## Values of elastic constant C33, mean nearest-neighbour distance, Young's modulus and Poisson's ratio for crystals of four elements

Here 18 crystals of four elements are listed with elastic constant C33, mean nearest-neighbour distance, Young's modulus and Poisson's ratio. These values were calculated in MACE 0.3.16 with MACE-MPA-0.

```
crystal	structure	C33 (GPa)	mean nearest-neighbour distance (Å)	Young's modulus (GPa)	Poisson's ratio
Ba2NbGaO6	P4/mmm	181	2.1742	201.01	0.25
RbHf2AlO6	P4/mmm	335	2.0432	209.00	0.26
HfTaSiC	P4/mmm	331	2.4361	265.14	0.26
Ca2TiSnO6	P4/mmm	307	2.1146	233.95	0.27
KLaTi2O6	P4/mmm	320	2.1158	249.24	0.27
Ga5SbAs2P2	R3m	127	2.4414	84.60	0.28
LaTlSeS	R3m	55	3.0259	46.99	0.28
TiAlBi2O6	P4/mmm	229	2.0666	201.37	0.29
Al2GaB3As6	P3m1	168	2.2138	92.78	0.29
Al3SbAsP	P3m1	132	2.4566	82.34	0.31
RbLiNb2O6	R3	32	2.0228	48.20	0.32
Al2In5As5P2	R3m	112	2.5622	65.70	0.32
TiAlCoNi	P4mm	253	2.5075	169.73	0.33
Al2Ga6As7N	P3m1	139	2.3746	74.36	0.33
NbSiCN	P4/mmm	303	2.1805	212.16	0.35
VBeAg2Se4	I-4	56	2.3823	41.38	0.36
MgSnAsP	R3m	67	2.5227	37.63	0.37
AlAgSeS	R3m	70	2.3422	28.89	0.39
```

Where the Poisson's ratio is higher, the Young's modulus is usually lower. The tendency fails for NbSiCN and LaTlSeS. The Poisson's ratio is 0.35 for NbSiCN and 0.28 for LaTlSeS. The Young's modulus is 212.16 GPa for NbSiCN and 46.99 GPa for LaTlSeS, so that of NbSiCN is higher. In the table, 6 crystals contain oxygen. Their mean Poisson's ratio is 0.28, against 0.32 for the rest.